## Computed band gaps of crystals that contain silicon

I ran revPBE calculations in Quantum ESPRESSO for 10 crystals that contain silicon, and the table gives the band gaps that came out of them. The crystal structures used here had already been relaxed with r2SCAN. The column for mean atomic mass needs no calculation. It follows from the formula of each crystal.

| crystal | mean atomic mass (u) | band gap (eV) |
|---|---|---|
| SiGeO4 (F-43m) | 27.5 | 4.509 |
| HfSi2GeO8 (P1) | 36.3 | 4.133 |
| TiSiO4 (F-43m) | 23.3 | 4.116 |
| HfSi2GeO8 (C222) | 36.3 | 3.761 |
| Si3Ge3N8 (P31c) | 29.6 | 3.733 |
| WSiC2 (P-4m2) | 59.0 | 0.000 |
| TaSiC2 (P-4m2) | 58.3 | 0.000 |
| TiTaSi4 (C2/m) | 56.9 | 0.000 |
| Pd2Si (P6_3/mmc) | 80.3 | 0.000 |
| HfTiTa2Si8 (Cm) | 67.7 | 0.000 |

As a tendency, the band gap falls as the mean atomic mass rises in this table. HfSi2GeO8 (P1) and Si3Ge3N8 go against this: with 36.3 u against 29.6 u, HfSi2GeO8 (P1) has the higher mean atomic mass, while its band gap (4.133 eV) is larger than that of Si3Ge3N8 (3.733 eV). Measured band gaps are usually larger than those calculated with revPBE. These calculations cannot tell us whether every one of these crystals can actually be made. Some are known only on paper.